For 19 point defects in crystals that contain aluminium, the change in volume per atom and distance to the site's neighbours below were computed with LDA using VASP 6.6.1.

```
crystal     crystal structure                                                              defect  change in volume (%)  mean distance to neighbours (Å)
GaAl3N4                  P3m1                                           O-doped, cell of 32 atoms                   1.0                           1.9455
AlInO3                    R3c                                          Ge-doped, cell of 40 atoms                  -0.4                           2.0695
AlGaO3                    R3c                                                             8.33% F                   3.2                           2.1184
AlN                  wurtzite                                          Sn-doped, cell of 48 atoms                   2.3                           2.1410
AlIn3N4                  P3m1                                           O-doped, cell of 32 atoms                   0.7                           2.1688
AlGa5AsP5                  Pm                                          Ge-doped, cell of 24 atoms                   0.4                           2.3844
LiAlPI                    R3m                                          Mg-doped, cell of 28 atoms                   2.8                           2.4843
ZnAlInS4                  I-4                                          Hg-doped, cell of 35 atoms                  -0.4                           2.5002
Al2In2As3P                R3m                                          Ge-doped, cell of 32 atoms                   0.7                           2.5205
AlGaPN                   P3m1  Te-doped, −1% biaxial strain in the (0001) plane, cell of 32 atoms                   1.9                           2.5559
Al2InAsP2                P3m1                                                              25% Se                   3.7                           2.5669
AlGaIn2As4               Pmm2                                          Sn-doped, cell of 32 atoms                   2.3                           2.6582
Al3In2As5                 R3m                                                              20% Te                   6.0                           2.6828
Al6CuAg                P4/mmm                                          Fe-doped, cell of 32 atoms                  -1.2                           2.6894
AlCuPt2                P4/mmm                                          Ag-doped, cell of 32 atoms                   0.4                           2.6945
GaAlSb2                 P-4m2                                          In-doped, cell of 32 atoms                   1.2                           2.7712
MgAl2InSi2             Pmn2_1                                          Sb-doped, cell of 24 atoms                   3.9                           2.9703
Mg5Al3                     C2                                                               5% Cd                  -0.3                           3.0041
SrAlAg2Sb                I4mm                                          Na-doped, cell of 25 atoms                  -0.6                           3.4986
```

The change in volume per atom is largest for Al3In2As5 with 20% Te, at 6.0 %, and smallest for Fe-doped Al6CuAg, at -1.2 %. The distance to the site's neighbours does not follow the change in volume per atom in any clear way here.